## Calculated electron affinity, ionisation energy and minimum direct gap for films with (100) faces

For 8 films with (100) faces, electron affinity, ionisation energy and minimum direct gap were calculated with HSEsol using the unnamed code and are tabulated below. Geometries come from a prior relaxation with PBEsol.

\begin{tabular}{lrrrrr}
\hline
crystal & crystal structure & film & electron affinity (eV) & ionisation energy (eV) & minimum direct gap (eV) \\
\hline
SnSiO4(100) & I-4 & 5.3 Å & 4.72 & 9.0 & 4.370 \\
TiO2(100) & P2\_1/c & 9.4 Å & 4.94 & 8.7 & 3.784 \\
BaScIO2(100) & Cmcm & 6.0 Å & 3.64 & 7.0 & 3.510 \\
ZnO(100) & – & 11 Å, Zn at the surface & 4.16 & 6.7 & 2.583 \\
Zn5TeSe4(100) & I-4m2 & 8.1 Å & 3.38 & 5.9 & 2.536 \\
Zn5Se2S3(100) & C2 & 17.3 Å & 4.09 & 6.4 & 2.285 \\
Al2GaInN4(100) & I-4 & 11.4 Å & 4.28 & 5.3 & 1.244 \\
YSc2In2N5(100) & C2/m & 18.7 Å & 5.00 & 5.2 & 0.599 \\
\hline
\end{tabular}

At 4.370 eV, the minimum direct gap of SnSiO4(100) is the largest minimum direct gap in the table. At 0.599 eV, that of YSc2In2N5(100) is the smallest minimum direct gap. In most cases a crystal with a higher ionisation energy also has a larger minimum direct gap. Zn5Se2S3(100) is an exception: its ionisation energy is higher than that of Zn5TeSe4(100) (6.4 eV against 5.9 eV), yet its minimum direct gap is smaller (2.285 eV against 2.536 eV).